Crystals that contain phosphorus: calculated mean nearest-neighbour distance, formation energy and density

We calculated the mean nearest-neighbour distance, formation energy and density for 11 crystals that contain phosphorus and collected the results in the table below. The method was r2SCAN, and the program was the unnamed code. Unlike the other columns, the mean atomic mass needed no calculation. We worked it out from the formula.

```json
[
  {"crystal": "InB5P6", "structure": "Cm", "mean nearest-neighbour distance (Å)": 2.0070, "mean atomic mass (u)": 29.6, "formation energy (eV/atom)": -0.15, "density (g/cm³)": 3.6},
  {"crystal": "Al2B4AsP5", "structure": "Pmm2", "mean nearest-neighbour distance (Å)": 2.0761, "mean atomic mass (u)": 27.2, "formation energy (eV/atom)": -0.30, "density (g/cm³)": 3.1},
  {"crystal": "AlGa7P6N2", "structure": "R3m", "mean nearest-neighbour distance (Å)": 2.2011, "mean atomic mass (u)": 45.6, "formation energy (eV/atom)": -0.42, "density (g/cm³)": 4.2},
  {"crystal": "Hf3Sn3P5N3", "structure": "P-6", "mean nearest-neighbour distance (Å)": 2.2158, "mean atomic mass (u)": 77.7, "formation energy (eV/atom)": -0.38, "density (g/cm³)": 5.5},
  {"crystal": "In3PN2", "structure": "P3m1", "mean nearest-neighbour distance (Å)": 2.2248, "mean atomic mass (u)": 67.2, "formation energy (eV/atom)": -0.02, "density (g/cm³)": 6.0},
  {"crystal": "Ga5As2P2N", "structure": "R3m", "mean nearest-neighbour distance (Å)": 2.2607, "mean atomic mass (u)": 57.4, "formation energy (eV/atom)": -0.32, "density (g/cm³)": 4.9},
  {"crystal": "Al6As5P", "structure": "Cm", "mean nearest-neighbour distance (Å)": 2.4231, "mean atomic mass (u)": 47.3, "formation energy (eV/atom)": -0.65, "density (g/cm³)": 3.5},
  {"crystal": "GaInP2", "structure": "P3m1", "mean nearest-neighbour distance (Å)": 2.4270, "mean atomic mass (u)": 61.6, "formation energy (eV/atom)": -0.40, "density (g/cm³)": 4.5},
  {"crystal": "W3P", "structure": "I-42m", "mean nearest-neighbour distance (Å)": 2.4623, "mean atomic mass (u)": 145.6, "formation energy (eV/atom)": -0.11, "density (g/cm³)": 16.6},
  {"crystal": "Ta2Nb3P5", "structure": "R-3m", "mean nearest-neighbour distance (Å)": 2.5178, "mean atomic mass (u)": 79.5, "formation energy (eV/atom)": -0.62, "density (g/cm³)": 8.2},
  {"crystal": "CdSnP2", "structure": "I-42d", "mean nearest-neighbour distance (Å)": 2.5372, "mean atomic mass (u)": 73.3, "formation energy (eV/atom)": -0.18, "density (g/cm³)": 4.8}
]
```

The mean nearest-neighbour distance and the mean atomic mass tended to move together. Crystals whose mean nearest-neighbour distance was larger mostly had a mean atomic mass that was higher. The trend breaks for Al6As5P and Hf3Sn3P5N3. Although the mean nearest-neighbour distance of Al6As5P is larger (2.4231 Å, compared with 2.2158 Å for Hf3Sn3P5N3), the mean atomic mass of Al6As5P is lower (47.3 u, compared with 77.7 u).

We found a further exception when we compared CdSnP2 with W3P. The mean nearest-neighbour distance of CdSnP2 was larger, at 2.5372 Å against 2.4623 Å, while its mean atomic mass was lower, at 73.3 u against 145.6 u. The largest mean nearest-neighbour distance in the table belonged to CdSnP2, with 2.5372 Å, and the smallest to InB5P6, with 2.0070 Å.